Films with (11-20) faces: minimum direct gap, ionisation energy and electron affinity

This brief covers 8 films with (11-20) faces. Their minimum direct gap, ionisation energy and electron affinity were calculated with revPBE+D3(BJ), run in CP2K. Before the calculations, the structures were relaxed using PBEsol.

| crystal | crystal structure | film | minimum direct gap (eV) | ionisation energy (eV) | electron affinity (eV) |
|---|---|---|---|---|---|
| MgZnCd2S4(11-20) | P3m1 | 8.0 Å | 2.4 | 6.12 | 3.7 |
| AlGa2In2P5(11-20) | R3m | 4.0 Å | 2.1 | 5.60 | 3.6 |
| NaBiS2(11-20) | R-3m | 8.0 Å | 2.0 | 4.65 | 2.8 |
| GaAlAs2(11-20) | R3m | 8.0 Å | 1.5 | 5.11 | 4.0 |
| InGaZnO4(11-20) | R3m | 5.0 Å | 1.3 | 5.70 | 4.4 |
| ZnSiN2(11-20) | P3m1 | 4.6 Å | 1.2 | 5.44 | 4.3 |
| Li2SnN2(11-20) | P-3m1 | 9.8 Å | 0.8 | 4.17 | 3.4 |
| LaLuCO(11-20) | R3m | 5.3 Å | 0.4 | 2.34 | 2.1 |

On the whole, the ionisation energy rises with the minimum direct gap. Compare NaBiS2(11-20) with InGaZnO4(11-20): the minimum direct gap is 2.0 eV against 1.3 eV, so larger for NaBiS2(11-20), while the ionisation energy of NaBiS2(11-20) is lower, 4.65 eV against 5.70 eV.